This table holds elastic constant C33, volume per atom, elastic constant C12 and elastic constant C11 for 14 crystals of four elements. The calculations used PBEsol as implemented in VASP 6.6.1.

| crystal | structure | C33 (GPa) | volume per atom (Å³) | C12 (GPa) | C11 (GPa) |
|---|---|---|---|---|---|
| Sc2AgAsSe2 | I-4m2 | 55.16 | 26.893 | 52.5 | 74 |
| GeSnSeS | R3m | 58.31 | 22.805 | 25.8 | 104 |
| Mg3Cd3Te5Se | P3m1 | 64.88 | 32.714 | 33.7 | 58 |
| In2AgAsSe2 | I-4m2 | 68.48 | 27.668 | 32.3 | 84 |
| CaNbNO2 | P4mm | 83.95 | 13.374 | 64.0 | 256 |
| ScCdSbS | R3m | 83.95 | 29.284 | 33.5 | 54 |
| ScCdPS | R3m | 94.51 | 25.004 | 52.6 | 80 |
| Al2GaAs2P | I-4m2 | 113.13 | 22.000 | 30.6 | 142 |
| AlGaSbP | R3m | 134.12 | 24.541 | 41.1 | 124 |
| Mg6WSeO12 | R-3 | 227.11 | 10.538 | 86.6 | 252 |
| ScAlIn2O6 | P4/mmm | 261.69 | 11.449 | 150.4 | 245 |
| MnFeNiPt | P4mm | 285.16 | 12.561 | 69.7 | 348 |
| Ta2NbVC2 | P3m1 | 467.52 | 12.966 | 149.6 | 470 |
| Sc2Al2GaN5 | R-3m | 523.42 | 9.693 | 127.2 | 470 |

Where the volume per atom is larger, the elastic constant C11 is usually lower. The trend fails for Ta2NbVC2 and Mg6WSeO12. Ta2NbVC2 has the larger volume per atom of the two, 12.966 Å³ against 10.538 Å³. Still, its elastic constant C11 is higher, at 470 GPa against 252 GPa.